I calculated the density, mean nearest-neighbour distance and formation energy of 7 crystals of the CsCl type that contain rhodium with PET-MAD-S 1.6 in UPET 0.3.1. The results are in the table. For completeness: the mean atomic mass is derived from the formula alone.

| crystal | density (g/cm³) | mean nearest-neighbour distance (Å) | formation energy (eV/atom) | mean atomic mass (u) |
|---|---|---|---|---|
| MgRh | 7.2 | 2.67 | -0.484 | 64 |
| YRh | 8.0 | 2.96 | -0.909 | 96 |
| AlRh | 8.1 | 2.58 | -1.169 | 65 |
| TiRh | 8.5 | 2.68 | -0.791 | 75 |
| ZrRh | 9.0 | 2.86 | -0.810 | 97 |
| GaRh | 10.6 | 2.60 | -0.744 | 86 |
| InRh | 11.0 | 2.78 | -0.524 | 109 |

The mean nearest-neighbour distance is largest for YRh (2.96 Å) and smallest for AlRh (2.58 Å). On the whole, the mean nearest-neighbour distance is larger where the mean atomic mass is higher. Compare InRh with YRh: mean atomic mass 109 u against 96 u, mean nearest-neighbour distance 2.78 Å against 2.96 Å. The mean atomic mass of InRh is higher, and still its mean nearest-neighbour distance is smaller. The mean nearest-neighbour distance increases step by step along AlRh 2.58 Å, GaRh 2.60 Å, InRh 2.78 Å, where only one element moves down a group.